**Survey of maximum atomic spin moment and mean nearest-neighbour distance across films that contain chromium**

Listed below are the maximum atomic spin moment and mean nearest-neighbour distance of 15 films that contain chromium, as obtained from calculations at the PBEsol level with the unnamed code.

```
crystal              crystal structure                     film  max. spin moment of an atom (μB)  mean nearest-neighbour distance (Å)
CrIn2TeO8(010)                    Cmmm                   10.3 Å                               1.9                               1.9480
Cr2Ag3AuO4(10-10)                    –  10 Å, Au at the surface                               2.4                               2.0381
Ti3Cr2N5(100)                     C2/m                    8.4 Å                               1.7                               1.9484
Ti2CrN3(001)                      Immm                    4.4 Å                               1.7                               2.0236
NaCr2Ag3O4(10-10)                    –  10 Å, Na at the surface                               2.4                               2.0326
NaCrSe2(11-20)                    R-3m                    5.6 Å                               2.9                               2.5571
CrAg2O2(10-10)                   P-3m1                    7.6 Å                               2.4                               2.0337
CrB2(10-11)                     P6/mmm                    9.6 Å                               0.0                               1.8380
Ti3V10Cr2C10(11-20)                  –   7 Å, Cr at the surface                               0.8                               1.9565
MnCrAs2(010)                         –  12 Å, Cr at the surface                               2.5                               2.3497
TiCrCN(11-20)                      R3m                    4.4 Å                               0.9                               1.9436
Zr4CrN5(010)                      Immm                    4.5 Å                               2.0                               2.1561
Mn2CrFePd2Si2(110)                   –   8 Å, Cr at the surface                               3.7                               2.4706
VCrAs2(110)                     Pmc2_1                   14.4 Å                               1.6                               2.3779
TiCrO4(100)                     Pmn2_1                    8.7 Å                               2.0                               1.7843
```

The maximum atomic spin moment ranges from 0.0 μB for CrB2(10-11) to 3.7 μB for Mn2CrFePd2Si2(110). Crystals with a larger maximum atomic spin moment tend to have a larger mean nearest-neighbour distance as well, although the trend is not without exceptions. One departure from the trend concerns NaCr2Ag3O4(10-10) and VCrAs2(110). With 2.4 μB against 1.6 μB, NaCr2Ag3O4(10-10) has the larger maximum atomic spin moment, but its mean nearest-neighbour distance (2.0326 Å) is smaller than that of VCrAs2(110) (2.3779 Å).